Outward shift of the neighbours and density of states near the Fermi level of point defects in crystals that contain aluminium

The table lists the outward shift of the neighbours and density of states near the Fermi level of 11 point defects in crystals that contain aluminium, all calculated with PBEsol in the unnamed plane-wave code.

\begin{tabular}{lrrrr}
\hline
crystal & crystal structure & defect & mean outward shift of neighbours (Å) & DOS within 0.4 eV of the Fermi level (states/eV per atom) \\
\hline
BaAl2 & cubic Laves & Al vacancy, cell of 23 atoms & 0.142 & 0.5 \\
TiAlNi2 & Heusler & Al-on-Ni antisite, cell of 32 atoms & 0.082 & 0.7 \\
AlP & NiAs type & P vacancy, cell of 47 atoms & 0.076 & 0.1 \\
Al2NiO4 & spinel & Ni vacancy, cell of 27 atoms & 0.059 & 0.3 \\
Ti4Al2WC3 & R3m & Ti vacancy (site 1 of 4), cell of 39 atoms & 0.034 & 0.4 \\
CaAl2Ni3 & P6/mmm & Al-on-Ni antisite, cell of 36 atoms & 0.034 & 0.5 \\
Al2NiRu & Heusler & Ru-on-Ni antisite, cell of 32 atoms & -0.011 & 0.3 \\
La2Al2I & P6\_3/mmc & I vacancy, cell of 29 atoms & -0.048 & 0.6 \\
TiAl2Ag & P4/mmm & Ag vacancy, cell of 31 atoms & -0.050 & 0.5 \\
AlCu & C2/m & Al vacancy (next to 6 Al and 6 Cu), cell of 29 atoms & -0.057 & 0.2 \\
Al3Ni & Cmmm & Al vacancy (next to 8 Al and 4 Ni), cell of 31 atoms & -0.144 & 0.4 \\
\hline
\end{tabular}

The Al-on-Ni antisite in TiAlNi2 has the highest density of states near the Fermi level in the table, 0.7 states/eV per atom, and the P vacancy in AlP the lowest, 0.1 states/eV per atom. In this set, the density of states near the Fermi level does not follow the outward shift of the neighbours in any recognizable way. A mean density of states near the Fermi level of 0.5 states/eV per atom characterizes the 3 crystals that contain titanium, while the remaining crystals average 0.4 states/eV per atom.